### Computed surface energy and work function of films with (010) faces that contain molybdenum

Below you will find surface energy and work function of 9 films with (010) faces that contain molybdenum. The numbers come from PBE calculations run in Quantum ESPRESSO.

| crystal | crystal structure | film | surface energy (J/m²) | work function (eV) |
|---|---|---|---|---|
| W2Mo(010) | Fmmm | 9.0 Å | 3.1 | 4.771 |
| WMo(010) | Cmmm | 6.7 Å | 3.1 | 4.765 |
| WMo3(010) | Cmmm | 4.5 Å | 2.8 | 4.402 |
| TaWMo(010) | Fmm2 | 4.6 Å | 2.8 | 4.561 |
| Ta2WMo3(010) | Amm2 | 4.6 Å | 2.7 | 4.551 |
| Nb2WMo(010) | Cmm2 | 4.6 Å | 2.6 | 4.448 |
| HfMoP2(010) | Imm2 | 8.6 Å | 2.3 | 4.514 |
| WMo3N2(010) | Imm2 | 4.2 Å | 1.9 | 3.808 |
| HfMo(010) | Cmmm | 12.3 Å | 1.6 | 4.028 |

Sorting by work function mostly sorts by surface energy as well: crystals with a larger work function generally show a higher surface energy. HfMoP2(010) goes against this: its work function is larger than that of WMo3(010) (4.514 eV against 4.402 eV), yet its surface energy is lower (2.3 J/m² against 2.8 J/m²).